## Table of band gap and effective hole mass for crystals of space group P3m1

Here we collect calculated band gap and effective hole mass for 9 crystals of space group P3m1. The calculations used GLLB-SC and were run in GPAW 26.7.0. Before these calculations, the structures were relaxed with a different method, r2SCAN.

| crystal | band gap (eV) | hole mass (mₑ) |
|---|---|---|
| Si5Sn | 0.3 | 0.2 |
| InAlSb2 | 0.9 | 0.1 |
| MgZnTeSe | 1.2 | 0.5 |
| ZnCd3Te4 | 1.3 | 0.2 |
| MgCdSnS3 | 1.4 | 0.6 |
| Zn3HgS4 | 1.9 | 0.5 |
| Mg3CdTeS3 | 2.2 | 0.5 |
| MgPbS2 | 2.6 | 0.7 |
| MgZn3O4 | 3.0 | 0.8 |

The effective hole mass and the band gap tend to go together in this table: a larger effective hole mass usually comes with a larger band gap. The trend does not hold for MgCdSnS3 and Mg3CdTeS3. The effective hole mass is 0.6 mₑ for MgCdSnS3 and 0.5 mₑ for Mg3CdTeS3, while the band gap is 1.4 eV and 2.2 eV respectively, so the band gap of MgCdSnS3 is smaller. The band gap ranges from 0.3 eV for Si5Sn to 3.0 eV for MgZn3O4.